This table records the calculated outward shift of the neighbours, defect formation energy and maximum shift of a host atom for 6 cadmium vacancies in crystals that contain selenium. All calculations were done with LDA in CP2K 2026.2.

| crystal | crystal structure | defect | mean outward shift of neighbours (Å) | defect formation energy (eV) | max. shift of a host atom (Å) |
|---|---|---|---|---|---|
| Cd4Te3Se | R3m | Cd vacancy (site 2 of 2), −3% biaxial strain in the (111) plane, cell of 31 atoms | -0.387 | 1.7 | 0.47 |
| Cd3HgTe2Se2 | P3m1 | Cd vacancy (site 3 of 3), cell of 31 atoms | -0.209 | 2.3 | 0.40 |
| ZnCd5Te3Se3 | Cm | Cd vacancy (site 1 of 5), cell of 35 atoms | -0.244 | 2.5 | 0.47 |
| Cd5Te4Se | R3m | Cd vacancy (site 3 of 5), cell of 29 atoms | -0.121 | 2.7 | 0.42 |
| ZnCd2SeS2 | I-4m2 | Cd vacancy, cell of 29 atoms | -0.439 | 3.1 | 0.79 |
| Cd4Hg2Se3S3 | Cm | Cd vacancy (site 4 of 4), cell of 23 atoms | -0.233 | 3.2 | 0.29 |

A larger outward shift of the neighbours tended to go with a smaller maximum shift of a host atom in this set. Comparing the Cd vacancy in Cd5Te4Se with the Cd vacancy in Cd4Hg2Se3S3 went against the tendency: the outward shift of the neighbours of the Cd vacancy in Cd5Te4Se was larger (-0.121 Å against -0.233 Å), yet its maximum shift of a host atom was larger (0.42 Å against 0.29 Å).

Each defect was neutral, and its energy was calculated for exchange of atoms with the pure elements.